The entries in the table are the transverse speed of sound and effective electron mass of 16 crystals of three elements, computed with LDA in the unnamed code. The column with the mean atomic mass is taken from the formula of each crystal rather than computed.

| crystal | transverse speed of sound (km/s) | electron mass (mₑ) | mean atomic mass (u) |
|---|---|---|---|
| Zn5CdTe6 (C222) | 2.069 | 0.05 | 100 |
| Ba2Se3S (Pc) | 1.602 | 0.19 | 91 |
| Mg5CdTe6 (C2) | 2.229 | 0.42 | 83 |
| LuTaO4 (Pc) | 2.714 | 1.61 | 70 |
| PbZrO3 (cubic perovskite) | 3.222 | 0.26 | 69 |
| Ga2AsP (R3m) | 3.213 | 0.12 | 61 |
| LaScO3 (C2/m) | 2.823 | 1.34 | 46 |
| Li3PSe4 (I-42m) | 1.595 | 0.95 | 46 |
| Zn6SnO8 (Fm-3m) | 3.071 | 0.22 | 43 |
| Ga2BP3 (Cc) | 4.319 | 0.29 | 41 |
| Al2AsP (R3m) | 3.752 | 0.31 | 40 |
| Al2AsP (P3m1) | 3.750 | 0.32 | 40 |
| ScAlO3 (P6_3/mmc) | 5.253 | 1.30 | 24 |
| CaSiF6 (Fm-3m) | 3.422 | 0.63 | 23 |
| Li8GeO6 (P6_3cm) | 4.530 | 0.64 | 15 |
| B4PN3 (Cm) | 8.866 | 0.43 | 15 |

The highest transverse speed of sound in the table belongs to B4PN3 (8.866 km/s), the lowest to Li3PSe4 (1.595 km/s). On the whole, the mean atomic mass is lower where the transverse speed of sound is higher. LuTaO4 and Li3PSe4 go against this trend. LuTaO4 has the higher transverse speed of sound of the two (2.714 km/s against 1.595 km/s), yet its mean atomic mass, 70 u, is higher than that of Li3PSe4, 46 u. One more exception involves Ga2BP3 and CaSiF6. If we compare the two, the transverse speed of sound of Ga2BP3 is higher, 4.319 km/s against 3.422 km/s. Its mean atomic mass, however, is higher: 41 u for Ga2BP3 and 23 u for CaSiF6. With 1.602 km/s and 1.595 km/s, Ba2Se3S and Li3PSe4 are close in transverse speed of sound, yet their mean atomic mass is 91 u and 46 u respectively.